The table below lists the outward shift of the neighbours, defect formation energy and maximum shift of a host atom of 8 zinc vacancies, all calculated at the SevenNet-l3i5 level with SevenNet 0.13.0.

```json
[
  {"crystal": "MgZn2As2P4", "crystal structure": "P-42m", "defect": "Zn vacancy, cell of 35 atoms", "mean outward shift of neighbours (Å)": 0.5, "defect formation energy (eV)": -1.73, "max. shift of a host atom (Å)": 1.75},
  {"crystal": "RbZn4As3", "crystal structure": "P4/mmm", "defect": "Zn vacancy, cell of 31 atoms", "mean outward shift of neighbours (Å)": 0.0, "defect formation energy (eV)": 0.95, "max. shift of a host atom (Å)": 0.32},
  {"crystal": "Na2ZnS2", "crystal structure": "Ibam", "defect": "Zn vacancy, cell of 29 atoms", "mean outward shift of neighbours (Å)": 0.2, "defect formation energy (eV)": 2.32, "max. shift of a host atom (Å)": 0.83},
  {"crystal": "Zn2SeS", "crystal structure": "P-4m2", "defect": "Zn vacancy, cell of 31 atoms", "mean outward shift of neighbours (Å)": -0.1, "defect formation energy (eV)": 3.22, "max. shift of a host atom (Å)": 0.26},
  {"crystal": "Zn3Cd2SeS4", "crystal structure": "R3m", "defect": "Zn vacancy (next to 4 S), cell of 39 atoms", "mean outward shift of neighbours (Å)": 0.0, "defect formation energy (eV)": 3.47, "max. shift of a host atom (Å)": 0.13},
  {"crystal": "Zn5Se2S3", "crystal structure": "R3m", "defect": "Zn vacancy (site 4 of 5), cell of 29 atoms", "mean outward shift of neighbours (Å)": 0.0, "defect formation energy (eV)": 3.52, "max. shift of a host atom (Å)": 0.15},
  {"crystal": "ZnS", "crystal structure": "P6_3mc", "defect": "Zn vacancy (site 1 of 2), cell of 31 atoms", "mean outward shift of neighbours (Å)": -0.1, "defect formation energy (eV)": 3.79, "max. shift of a host atom (Å)": 0.13},
  {"crystal": "ZnAl2O4", "crystal structure": "spinel", "defect": "Zn vacancy, cell of 27 atoms", "mean outward shift of neighbours (Å)": 0.1, "defect formation energy (eV)": 6.07, "max. shift of a host atom (Å)": 0.09}
]
```

A larger maximum shift of a host atom tends to go with a lower defect formation energy in this table. Compare the Zn vacancy in Na2ZnS2 with the Zn vacancy in RbZn4As3. With 0.83 Å against 0.32 Å, the Zn vacancy in Na2ZnS2 has a larger maximum shift of a host atom, yet its defect formation energy of 2.32 eV is higher than the 0.95 eV of the Zn vacancy in RbZn4As3.